### Table of formation energy, density and volume per atom for crystals of space group Cmcm

The table below lists the formation energy, density and volume per atom of 11 crystals of space group Cmcm, all calculated with PBEsol in Quantum ESPRESSO.

```
crystal    formation energy (eV/atom)  density (g/cm³)  volume per atom (Å³)
SnS                           -0.4996            5.435                 23.03
Ga2O3                         -1.6883            6.721                  9.26
LiCuO                         -1.1066            3.877                 12.35
WMoO6                         -2.0797            5.620                 13.88
W3Mo                          -0.0076           17.256                 15.58
Li2TeO4                       -1.3846            4.112                 11.85
Nb3N5                         -1.0117            5.726                 12.64
Ti2NbN3                       -1.7133            6.563                  9.73
Li2La2Ge3                     -0.7543            5.756                 21.00
LiTi2N3                       -1.4966            3.656                 10.95
Au2SiP2                        0.1237            8.398                 19.14
```

The volume per atom and the formation energy mostly move together in this table, with a larger volume per atom usually meaning a higher formation energy. Compare WMoO6 with Li2TeO4: the volume per atom is 13.88 Å³ for WMoO6 and 11.85 Å³ for Li2TeO4, so WMoO6 has the larger volume per atom. Even so, its formation energy of -2.0797 eV/atom is lower than the -1.3846 eV/atom of Li2TeO4. Among the 4 crystals that contain oxygen, the formation energy averages -1.5648 eV/atom, while the other crystals average -0.7656 eV/atom.